Computed density, transverse speed of sound and elastic constant C11 for crystals that contain calcium

The table lists the calculated density, transverse speed of sound and elastic constant C11 of 17 crystals that contain calcium. All values were obtained with MACE-MPA-0 in MACE.

| crystal | density (g/cm³) | transverse speed of sound (km/s) | C11 (GPa) |
|---|---|---|---|
| Sr7Ca (Fm-3m) | 2.5 | 1.65 | 18.24 |
| Ca3In3CdPb (R-3m) | 5.6 | 1.43 | 40.74 |
| CaGa5 (F-43m) | 5.3 | 1.19 | 57.81 |
| SrCa2BiP (P4/mmm) | 4.2 | 1.36 | 62.02 |
| Sr2CaTe3 (P-3m1) | 4.6 | 2.19 | 62.37 |
| CaZrPI (R3m) | 4.8 | 2.29 | 79.97 |
| CaSiGe (R3m) | 3.4 | 3.45 | 114.79 |
| Ca2OsH6 (Fm-3m) | 4.8 | 2.93 | 117.76 |
| Ca3AsN (Pm-3m) | 3.2 | 3.80 | 126.52 |
| CaZn3O4 (I-42m) | 4.6 | 2.50 | 133.01 |
| CaHfAs2 (R-3m) | 6.7 | 2.73 | 136.23 |
| CaLu2CrO6 (R-3) | 7.0 | 2.77 | 249.00 |
| Ba4CaSn5O15 (P4/mmm) | 6.6 | 3.53 | 253.62 |
| Ca2AlSbO6 (Fm-3m) | 4.6 | 4.59 | 276.55 |
| SrCaSn2O6 (Fm-3m) | 5.6 | 3.89 | 282.52 |
| CaHfAl2O6 (P4/mmm) | 6.1 | 4.37 | 326.89 |
| CaTaO3 (cubic perovskite) | 6.9 | 2.87 | 380.79 |

- Of the crystals listed, Ca2AlSbO6 has the highest transverse speed of sound (4.59 km/s) and CaGa5 the lowest transverse speed of sound (1.19 km/s).
- The transverse speeds of sound and elastic constants C11 in the table are broadly correlated: crystals with a higher transverse speed of sound mostly show a higher elastic constant C11.
- One deviation from the trend is found when CaSiGe is compared with CaHfAs2: with a higher transverse speed of sound (3.45 km/s against 2.73 km/s), CaSiGe nevertheless has an elastic constant C11 that is lower (114.79 GPa against 136.23 GPa).
- Another deviation is observed for Ca3AsN and CaTaO3. The higher transverse speed of sound is obtained for Ca3AsN (3.80 km/s, against 2.87 km/s for CaTaO3), but the elastic constant C11 of Ca3AsN, 126.52 GPa, is lower than the value of 380.79 GPa obtained for CaTaO3.
- The mean transverse speed of sound amounts to 3.50 km/s for the 7 crystals that contain oxygen and to 2.30 km/s for all other crystals in the table.